The following table gives density of states near the Fermi level and work function for 16 films that contain nitrogen. The values were obtained with HSE06, as implemented in the unnamed code. The structures used here had been relaxed with r2SCAN in a previous step.

| crystal | crystal structure | film | DOS within 0.2 eV of the Fermi level (states/eV per atom) | work function (eV) |
|---|---|---|---|---|
| YZrN2(11-20) | R-3m | 13.2 Å | 0.288 | 2.128 |
| Y4HfN5(110) | I4/m | 5.3 Å | 0.230 | 2.284 |
| Ba6NO3F2(010) | C2/m | 11.7 Å | 0.305 | 2.369 |
| Y4TaN5(110) | I4 | 21.1 Å | 0.278 | 2.612 |
| HfTi4N4(001) | I4/m | 8.4 Å | 0.347 | 2.641 |
| Zr3NbC2N2(11-20) | R-3m | 8.1 Å | 0.272 | 2.831 |
| YNbN2(11-20) | P6_3/mmc | 4.7 Å | 0.280 | 3.137 |
| Ti6NO(10-10) | P-31c | 8.9 Å | 0.421 | 3.158 |
| MgSc2N(10-10) | P6_3/mmc | 13.9 Å | 0.623 | 3.164 |
| Hf2AlN(11-20) | P6_3/mmc | 7.9 Å | 0.396 | 3.225 |
| Ti6NO2(11-20) | P-31m | 10.2 Å | 0.438 | 3.533 |
| Ti2N(110) | rutile | 10.4 Å | 0.425 | 3.581 |
| Ta2N(11-20) | P-31m | 10.5 Å | 0.407 | 3.899 |
| Cr2N(10-10) | P-31m | 4.1 Å | 0.666 | 4.229 |
| TaMoN(101) | P4/nmm | 5.7 Å | 0.518 | 4.566 |
| V8N(100) | P4_2/mnm | 8.6 Å | 0.606 | 4.815 |

The work function and the density of states near the Fermi level tend to rise together: a larger work function usually comes with a higher density of states near the Fermi level. Ta2N(11-20) does not follow this tendency: its work function is larger than that of MgSc2N(10-10) (3.899 eV compared with 3.164 eV), yet its density of states near the Fermi level is lower (0.407 states/eV per atom compared with 0.623 states/eV per atom). Of the crystals listed, Cr2N(10-10) has the highest density of states near the Fermi level (0.666 states/eV per atom) and Y4HfN5(110) the lowest (0.230 states/eV per atom). With nearly equal work function, 3.137 eV for YNbN2(11-20) and 3.164 eV for MgSc2N(10-10), the two crystals still differ clearly in density of states near the Fermi level, 0.280 states/eV per atom compared with 0.623 states/eV per atom.